This entry covers 14 crystals of four elements. Their density of states near the Fermi level and volume per atom come from PBEsol calculations run in VASP 6.6.1. Unlike the other columns, the mean atomic mass is not computed but simply read off from the formula. Not every crystal here has necessarily been made. Calculations like these cannot tell which ones can be, and some exist only on paper.

| crystal | structure | DOS within 0.2 eV of the Fermi level (states/eV per atom) | mean atomic mass (u) | volume per atom (Å³) |
|---|---|---|---|---|
| BeCdTeSe | R3m | 0.3 | 82.0 | 20.42 |
| Zn3Ag3AsP2 | P-6 | 0.3 | 73.0 | 16.72 |
| Al4NiPtRu2 | P4/mmm | 0.3 | 70.5 | 13.08 |
| Al4Co2NiAg | Pmmm | 0.4 | 49.0 | 12.52 |
| CeCdCuO4 | I4mm | 0.2 | 54.3 | 12.35 |
| Fe2CoCu3Pt2 | Pmm2 | 0.7 | 93.9 | 12.32 |
| SrRu2SnO6 | Imm2 | 0.6 | 50.4 | 11.83 |
| Nd2TiZnO6 | P4/mmm | 1.6 | 49.8 | 11.64 |
| ZrNbCN | R3m | 0.3 | 52.5 | 11.47 |
| Zr2HfCrN4 | C2/m | 0.3 | 58.6 | 10.88 |
| LiMn2InO4 | Pmm2 | 0.1 | 37.0 | 10.83 |
| La2AlCoO6 | P4/mmm | 0.3 | 46.0 | 10.73 |
| Nb3CrC2N2 | Cm | 0.4 | 47.8 | 10.29 |
| CuRuBC | Amm2 | 0.4 | 46.9 | 8.98 |

BeCdTeSe has the largest volume per atom in the table, at 20.42 Å³, and CuRuBC the smallest, at 8.98 Å³. In general, where the mean atomic mass is higher, the volume per atom is larger too, with some exceptions. It does not hold for Zr2HfCrN4 and Al4Co2NiAg. Here the crystal with the higher mean atomic mass, Zr2HfCrN4 (58.6 u against 49.0 u), is also the one whose volume per atom is smaller (10.88 Å³ against 12.52 Å³). Likewise, Fe2CoCu3Pt2 does not follow the pattern relative to Al4NiPtRu2. Its mean atomic mass is higher (93.9 u, compared with 70.5 u for Al4NiPtRu2), and yet its volume per atom of 12.32 Å³ is smaller than the value of 13.08 Å³ for Al4NiPtRu2. Averaged over the 3 crystals that contain carbon, the volume per atom is 10.25 Å³. For the rest it is 13.03 Å³.